Listed below are the maximum zone-centre phonon frequency without LO shift, basal-plane product of resistivity and mean free path and elastic constant C13 of 10 crystals that contain tantalum, as calculated with PBEsol in the unnamed code.

| crystal | structure | max. phonon at Γ, no LO shift (cm⁻¹) | basal-plane product of resistivity and mean free path (×10⁻¹⁶ Ω m²) | C13 (GPa) |
|---|---|---|---|---|
| TiTaSi2 | R-3m | 396.4 | 11.12 | 131.6 |
| Ti2TaRu3 | P4/mmm | 312.6 | 12.73 | 183.0 |
| TaNb2MoC2 | P3m1 | 655.4 | 16.01 | 147.2 |
| Ta3Ru2W | P4/mmm | 203.0 | 10.78 | 187.3 |
| Ta3In | P4/mmm | 183.9 | 14.80 | 126.6 |
| TaW2CN2 | P-6m2 | 701.3 | 12.01 | 205.9 |
| TaNiSi4 | R-3m | 414.0 | 12.85 | 105.1 |
| TiTaVC3 | I4mm | 730.9 | 8.85 | 124.8 |
| TaAl2Ru3 | P4/mmm | 377.4 | 14.17 | 145.0 |
| TaVC | P3m1 | 669.8 | 27.45 | 131.2 |

No clear connection between basal-plane product of resistivity and mean free path and elastic constant C13 can be seen in these data. Of all entries, TaW2CN2 has the highest elastic constant C13 (205.9 GPa) and TaNiSi4 the lowest (105.1 GPa).